**Worked example: densities of states near the Fermi level of crystals that contain zirconium**

Using CP2K at the LDA level, we computed the densities of states near the Fermi level of 17 crystals that contain zirconium. The table collects these results. Each crystal structure was first relaxed with r2SCAN, and the calculations started from these geometries. The mean atomic mass is included for comparison. It is taken from the formula and does not depend on the calculations.

```
crystal,DOS within 0.2 eV of the Fermi level (states/eV per atom),mean atomic mass (u)
ZrO (P-62m),0.06,53.61
ZrTi2C3 (Immm),0.16,37.17
ZrAl3 (I4/mmm),0.27,43.04
ZrTi2CN2 (I4mm),0.34,37.83
Zr2AlC (P6_3/mmc),0.34,55.36
ZrMoCN (R3m),0.38,53.30
ZrMo3C2N2 (P-3m1),0.39,53.89
ZrS (NiAs type),0.42,61.64
ZrTi3Si2Ge2 (Pm),0.43,54.53
ZrVC2 (R-3m),0.45,41.55
Zr6GeBi2 (P-62m),0.53,115.33
ZrNi (Cmcm),0.68,74.96
Zr3O (P6_322),0.73,72.42
MgZr3 (I4/mmm),0.81,74.49
Zr3C (R-3c),0.91,71.42
Zr2Ni (I4/mcm),1.06,80.38
Zr3Bi (P6_3/mmc),1.24,120.66
```

The density of states near the Fermi level is highest for Zr3Bi, at 1.24 states/eV per atom, and lowest for ZrO, at 0.06 states/eV per atom. In most cases, the crystal with the higher density of states near the Fermi level also has the higher mean atomic mass.

ZrVC2 and Zr2AlC go against this. The density of states near the Fermi level is higher for ZrVC2 (0.45 states/eV per atom) than for Zr2AlC (0.34 states/eV per atom), whereas the mean atomic mass of ZrVC2, 41.55 u, is lower than that of Zr2AlC, 55.36 u. If we take only the 3 crystals that contain titanium, we find a mean density of states near the Fermi level of 0.31 states/eV per atom, compared with 0.59 states/eV per atom for all others.